Computed maximum zone-centre phonon frequency without LO shift and lattice parameter a of crystals with the half-Heusler structure

This record gives calculated maximum zone-centre phonon frequency without LO shift and lattice parameter a for 10 crystals with the half-Heusler structure. The calculations were run in UPET with PET-OMAD-S. No calculation was needed for the mean atomic mass, which followed from the formula.

```
crystal	mean atomic mass (u)	max. phonon at Γ, no LO shift (cm⁻¹)	a (Å)
NbFeBi	119	247.65	6.0069
AlCuIr	94	277.36	5.6305
GaCuC	48	270.89	5.0872
LiGaSi	35	356.37	5.8484
ZrPdGe	90	213.42	6.0914
LiMgN	15	493.05	4.9731
ScPdSb	91	215.35	6.2924
YPtP	105	224.49	6.2284
TiInAu	120	200.88	6.2487
ZrAlAu	105	262.33	6.2541
```

The upper end of the maximum zone-centre phonon frequency without LO shift range was 493.05 cm⁻¹, for LiMgN. The lower end was 200.88 cm⁻¹, for TiInAu. As a rule, where the maximum zone-centre phonon frequency without LO shift was higher, the lattice parameter a was smaller. ZrAlAu and ZrPdGe went against this trend. ZrAlAu had the higher maximum zone-centre phonon frequency without LO shift of the two (262.33 cm⁻¹ against 213.42 cm⁻¹), yet its lattice parameter a was larger: 6.2541 Å against 6.0914 Å. The tendency likewise did not hold for LiGaSi and GaCuC. The maximum zone-centre phonon frequency without LO shift of LiGaSi was higher at 356.37 cm⁻¹, compared with 270.89 cm⁻¹ for GaCuC, while its lattice parameter a was larger, at 5.8484 Å compared with 5.0872 Å.